### Computed maximum atomic spin moment, maximum gap near the Fermi level and distance to the site's neighbours for a set of point defects in crystals that contain oxygen

For 10 point defects in crystals that contain oxygen, the maximum atomic spin moment, maximum gap near the Fermi level and distance to the site's neighbours were computed with PBEsol. The program used was VASP. The table summarises the results.

| crystal | crystal structure | defect | max. spin moment of an atom (μB) | max. gap near the Fermi level (eV) | mean distance to neighbours (Å) |
|---|---|---|---|---|---|
| SiO2 | I-42d | N-doped, cell of 24 atoms | 0.5 | 4.120 | 1.701 |
| LiV2O5 | Pnma | Mo-doped, cell of 32 atoms | 1.1 | 1.802 | 1.784 |
| BPO4 | I-4 | 12.5% Zn | 0.1 | 6.289 | 1.870 |
| MgZnO2 | R3m | Ni-doped, cell of 32 atoms | 1.5 | 0.642 | 1.953 |
| Ba2ZrHfO6 | P4/mmm | V-doped, cell of 40 atoms | 0.9 | 1.714 | 1.984 |
| TiO2 | Pbcn | 25% Ga | 0.3 | 2.172 | 1.985 |
| NiO | R-3m | Rh-doped, cell of 28 atoms | 1.3 | 0.418 | 2.088 |
| Li3NbO4 | I-43m | N-doped, cell of 32 atoms | 0.4 | 2.805 | 2.277 |
| ZrMn2SnO6 | R3 | Bi-doped, cell of 40 atoms | 4.3 | 0.731 | 2.320 |
| SnO2 | – | 4.17% P, sheet | 0.3 | 1.627 | 2.529 |

The maximum gap near the Fermi level ranges from 0.418 eV for Rh-doped NiO to 6.289 eV for BPO4 with 12.5% Zn. The table suggests an inverse connection between maximum gap near the Fermi level and maximum atomic spin moment. Crystals with a larger maximum gap near the Fermi level usually show a smaller maximum atomic spin moment. The trend does not hold for N-doped SiO2 and SnO2 with 4.17% P. Although the maximum gap near the Fermi level of N-doped SiO2 is larger (4.120 eV compared with 1.627 eV), its maximum atomic spin moment of 0.5 μB is larger than the 0.3 μB of SnO2 with 4.17% P.